The table below lists band gap and formation energy for 10 crystals of space group C2 that contain sulfur. All values were calculated with PBEsol in VASP.

| crystal | band gap (eV) | formation energy (eV/atom) |
|---|---|---|
| Ga2NiSe2S2 | 0.0 | −0.45 |
| K2Hg3Si2S8 | 1.6 | −0.69 |
| Ga2CdSe2S2 | 1.7 | −0.64 |
| ZnCu2SnSe2S2 | 0.0 | −0.42 |
| ZnCd2S3 | 1.3 | −0.68 |
| V2MnCuS7 | 0.0 | −0.48 |
| K2Hg3Pb2S8 | 0.8 | −0.38 |
| K2Hg3Sn2S8 | 1.3 | −0.54 |
| K2Hg3Ge2S8 | 1.4 | −0.56 |
| In2Au2Te3S | 0.0 | −0.19 |

The series K2Hg3Si2S8 1.6 eV, K2Hg3Ge2S8 1.4 eV, K2Hg3Sn2S8 1.3 eV, K2Hg3Pb2S8 0.8 eV replaces one element by the next one down its group. Each step lowers the band gap. The trend is negative. Crystals whose band gap is larger usually show a lower formation energy. Compare K2Hg3Pb2S8 and V2MnCuS7. Band gap: 0.8 eV and 0.0 eV. Formation energy: −0.38 eV/atom and −0.48 eV/atom. So K2Hg3Pb2S8 has the larger band gap but the higher formation energy. For crystals that contain potassium (4 of them), the average band gap is 1.3 eV. For the others it is 0.5 eV.